### Crystals of three elements: bulk modulus, Young's modulus and elastic constant C44

We calculated the bulk modulus, Young's modulus and elastic constant C44 of 14 crystals of three elements. The method was PBEsol, and the program was GPAW 26.7.0.

| crystal | bulk modulus (GPa) | Young's modulus (GPa) | C44 (GPa) |
|---|---|---|---|
| CsPbCl3 (cubic perovskite) | 25.39 | 26.9 | 4.8 |
| Na3AuO (Pm-3m) | 35.16 | 54.4 | 19.2 |
| LiMgBi (half-Heusler) | 34.22 | 55.7 | 26.1 |
| BaHfS3 (P3m1) | 68.08 | 60.9 | 38.0 |
| NaAlGe (half-Heusler) | 48.15 | 81.7 | 28.7 |
| HfSiTe (P4/nmm) | 57.47 | 108.8 | 47.9 |
| YPdBi (half-Heusler) | 89.90 | 110.8 | 43.8 |
| Ba2TiO4 (I4/mmm) | 116.40 | 152.6 | 43.7 |
| Mg2GeO4 (P-3m1) | 114.57 | 159.2 | 62.3 |
| Lu3TlC (Pm-3m) | 95.03 | 187.6 | 73.7 |
| Ta2Al3Rh (P6_3/mmc) | 187.12 | 273.4 | 114.3 |
| AlW3C2 (P6_3/mmc) | 254.20 | 285.0 | 108.2 |
| Al2RhRu (Heusler) | 215.27 | 311.8 | 123.7 |
| Nb3VC4 (Pm-3m) | 317.90 | 541.8 | 180.8 |

There is a tendency for elastic constant C44 and Young's modulus to move in the same direction. Crystals with a higher elastic constant C44 mostly show a higher Young's modulus. An example against the trend is HfSiTe. Its elastic constant C44 of 47.9 GPa exceeds the 43.7 GPa of Ba2TiO4. Its Young's modulus of 108.8 GPa is nonetheless lower than that of Ba2TiO4, which is 152.6 GPa. The mean Young's modulus is 338.1 GPa for the 3 crystals that contain carbon. It is 126.9 GPa for all other crystals listed. The Young's modulus of Nb3VC4 is the highest in this set, at 541.8 GPa. At the other end, CsPbCl3 has a Young's modulus of 26.9 GPa.